Band gaps for a set of crystals that contain arsenic

The band gaps given here for 10 crystals that contain arsenic are calculated values, obtained with RPBE in GPAW. Relaxation of the crystal structures had been carried out with r2SCAN before these calculations. Unlike the other columns, the mean atomic mass is derived directly from the formula rather than calculated.

```
crystal,structure,band gap (eV),mean atomic mass (u)
Al6As5P,Pm,1.42,47
GaInAs2,R-3m,0.00,84
TaNbAsP,Pc,0.00,95
AlInBiAs,R3m,0.00,106
Al3Sb2As,Cm,0.87,67
Al3InAs2P2,P1,1.58,51
BeSnAs2,I-42d,0.83,69
Cu3AsSe4,I-42m,0.00,73
AlGaIn2As4,P-4m2,0.40,78
GaAs,wurtzite,0.62,72
```

For the 3 crystals that contain phosphorus, the mean band gap amounts to 1.00 eV. For all others it is 0.39 eV. A general tendency is observed for the mean atomic mass to fall as the band gap rises. The tendency is not followed by Al3InAs2P2 and Al6As5P. Although the band gap of Al3InAs2P2 is larger (1.58 eV against 1.42 eV), its mean atomic mass is higher than that of Al6As5P (51 u against 47 u).